For 6 crystals of space group R3m, the mean nearest-neighbour distance, formation energy and density were computed with PBE using the unnamed code, and the results are collected in the following table. The mean atomic mass listed for each crystal is fixed by its formula rather than computed.

```
crystal       mean atomic mass (u)  mean nearest-neighbour distance (Å)  formation energy (eV/atom)  density (g/cm³)
K3AgH2N2                        32                               1.8541                        0.16            2.742
Ga2PN                           46                               2.0887                       -0.17            4.739
Ga4In3Sb4As3                    95                               2.6328                       -0.18            5.297
GeSn2C                          81                               2.3483                        0.65            5.849
ZrTi4V2N7                       34                               2.1135                       -1.47            5.911
HfTiCN                          63                               2.2090                       -1.32            9.456
```

Of the crystals listed, Ga4In3Sb4As3 has the largest mean nearest-neighbour distance, 2.6328 Å, and K3AgH2N2 has the smallest mean nearest-neighbour distance, 1.8541 Å. The mean nearest-neighbour distances roughly follow the mean atomic masses, with the larger mean nearest-neighbour distances found mostly among the crystals of higher mean atomic mass. Compare Ga2PN and ZrTi4V2N7: the mean atomic mass is higher for Ga2PN (46 u against 34 u), whereas the mean nearest-neighbour distance of Ga2PN is smaller (2.0887 Å against 2.1135 Å). This does not follow the tendency.